The volume per atom, lattice parameter c and band gap reported here for 7 crystals of space group Pm that contain phosphorus are calculated values. I obtained them with rev-vdW-DF2, as implemented in CP2K 2026.2, and list them in the table. The mean atomic mass column requires no calculation, as it is determined by the formula of each crystal.

```
crystal       volume per atom (Å³)  mean atomic mass (u)  c (Å)  band gap (eV)
AlGa3As2P2                    22.2                 55.99  6.865          0.819
AlGa2InAs2P2                  23.5                 61.63  7.038          0.443
AlGaIn2As2P2                  24.9                 67.27  7.152          0.336
AlIn3As2P2                    26.4                 72.90  7.259          0.331
Hf2P3I3                       30.3                103.83  9.046          0.273
ZrPtP2Br2                     22.4                 84.68  6.239          0.000
ZrPtP2F2                      18.6                 64.37  6.622          0.000
```

- The lattice parameter c and the volume per atom broadly go together in this table. A larger lattice parameter c usually comes with a larger volume per atom.
- I find a departure from this tendency in AlGa3As2P2 and ZrPtP2Br2. The lattice parameter c is 6.865 Å for AlGa3As2P2 and 6.239 Å for ZrPtP2Br2, so it is larger for AlGa3As2P2, yet the volume per atom of AlGa3As2P2, 22.2 Å³, is smaller than the 22.4 Å³ of ZrPtP2Br2.
- I find the largest lattice parameter c for Hf2P3I3 (9.046 Å) and the smallest lattice parameter c for ZrPtP2Br2 (6.239 Å).